Each row of the table is one of 8 point defects in crystals that contain rubidium. The columns give the maximum gap near the Fermi level and substitution energy from r2SCAN calculations. GPAW 26.7.0 was used for all of them.

```
crystal	crystal structure	defect	max. gap near the Fermi level (eV)	substitution energy (eV)
RbCdF3	cubic perovskite	In-doped, cell of 35 atoms	3.631	0.65
Rb2TeBr6	Fm-3m	Cs-doped, cell of 36 atoms	2.139	-0.25
Rb2SnBr6	Fm-3m	Ba-doped, cell of 36 atoms	2.399	-1.81
Rb2PtCl6	Fm-3m	Cs-doped, cell of 36 atoms	2.156	-0.12
Rb2Te	antifluorite	P-doped, cell of 24 atoms	1.429	3.40
RbZn4As3	P4/mmm	Cs-doped, cell of 32 atoms	0.238	-0.08
RbMgBO3	P6_3/mmc	Ge-doped, cell of 36 atoms	2.594	4.05
RbLi2H3	P-3m1	Zn-doped, cell of 24 atoms	2.374	2.03
```

The largest maximum gap near the Fermi level in the table is that of In-doped RbCdF3. The smallest is that of Cs-doped RbZn4As3. The maximum gap near the Fermi level does not follow the substitution energy in any clear way. Neither rises nor falls with the other.